## Maximum zone-centre phonon frequency without LO shift and mean nearest-neighbour distance across crystals of two elements

Calculations with SevenNet-0+D3(BJ) in SevenNet supplied the maximum zone-centre phonon frequency without LO shift and mean nearest-neighbour distance for the 9 crystals of two elements listed here. The column for mean atomic mass stands apart from the others, since it is obtained from the formula alone.

```
crystal            mean atomic mass (u)  max. phonon at Γ, no LO shift (cm⁻¹)  mean nearest-neighbour distance (Å)
Sb2Te3 (Pnma)                       125                                 149.8                                 2.94
SnSe2 (CdI2 type)                    92                                 196.4                                 2.74
CaF2 (fluorite)                      26                                 301.3                                 2.37
SiS2 (CdI2 type)                     31                                 537.1                                 2.29
InTe (P6_3/mmc)                     121                                 206.2                                 2.83
SrH2 (fluorite)                      30                                 917.3                                 2.51
C5Br4 (P2_1/c)                       42                                1482.1                                 1.62
Rh2O3 (R-3c)                         51                                 517.4                                 2.04
Na3As (Fm-3m)                        36                                 184.0                                 3.03
```

The table points to an inverse tendency: the maximum zone-centre phonon frequency without LO shift mostly declines as the mean nearest-neighbour distance grows. One departure from the rule concerns SrH2 and Rh2O3. Although SrH2 has the larger mean nearest-neighbour distance (2.51 Å, compared with 2.04 Å), its maximum zone-centre phonon frequency without LO shift of 917.3 cm⁻¹ is higher than the 517.4 cm⁻¹ of Rh2O3.